**Single layers and their band gap, ionisation energy and mean nearest-neighbour distance**

Here we have 7 single layers, and for each one the table lists the band gap, ionisation energy and mean nearest-neighbour distance, which we calculated with optB88-vdW in VASP 6.6.1.

\begin{tabular}{lrrr}
\hline
crystal & band gap (eV) & ionisation energy (eV) & mean nearest-neighbour distance (Å) \\
\hline
SnBiSbTe4 & 0.7 & 5.31 & 3.11 \\
HfSeS & 0.8 & 6.04 & 2.60 \\
MoO2 & 0.9 & 7.06 & 2.04 \\
ZrS2 & 1.2 & 6.67 & 2.57 \\
HfS2 & 1.3 & 6.62 & 2.55 \\
WO2 & 1.4 & 6.80 & 2.05 \\
WS2 & 1.8 & 5.97 & 2.43 \\
\hline
\end{tabular}

Among these crystals, SnBiSbTe4 has the largest mean nearest-neighbour distance, 3.11 Å, while MoO2 has the smallest, 2.04 Å. There's a tendency here in the other direction. Where the mean nearest-neighbour distance is larger, the ionisation energy is usually lower. Not every crystal fits, though. ZrS2 has a mean nearest-neighbour distance of 2.57 Å against 2.43 Å for WS2, but its ionisation energy, at 6.67 eV, is higher than the 5.97 eV of WS2.